On the minimum direct gaps of crystals that contain nitrogen

We calculated the minimum direct gaps of 9 crystals that contain nitrogen with HSE06+D3(BJ), running the unnamed code, and the values are set out in the table below. The atomic positions and cells had been relaxed with PBEsol before the present calculations were made. No calculation was needed for the mean atomic mass, which was obtained from the formula of each crystal.

```
crystal   structure  mean atomic mass (u)  minimum direct gap (eV)
YSc3InN5       I4mm                 40.86                    1.190
SrTaNO2      I4/mcm                 62.91                    2.101
Ga3InN4        C2/m                 47.50                    2.202
SrTaNO2        Ama2                 62.91                    2.302
Y3InN4         C2/m                 54.70                    2.355
Y2ScGaN4        R3m                 43.56                    2.401
Sc3InN4        C2/m                 38.21                    2.436
ScAlN2         P3m1                 24.99                    4.421
AlN        P6_3/mmc                 20.49                    4.691
```

Among the crystals of the table, AlN had the largest minimum direct gap, at 4.691 eV, and YSc3InN5 the smallest, at 1.190 eV. In most cases, a crystal with a larger minimum direct gap than another had a lower mean atomic mass. This did not hold for SrTaNO2 (Ama2) and YSc3InN5. The minimum direct gap of SrTaNO2 (Ama2) was larger (2.302 eV against 1.190 eV), while its mean atomic mass was higher (62.91 u against 40.86 u). The 4 crystals that contain indium had a mean minimum direct gap of 2.046 eV, the others one of 3.183 eV.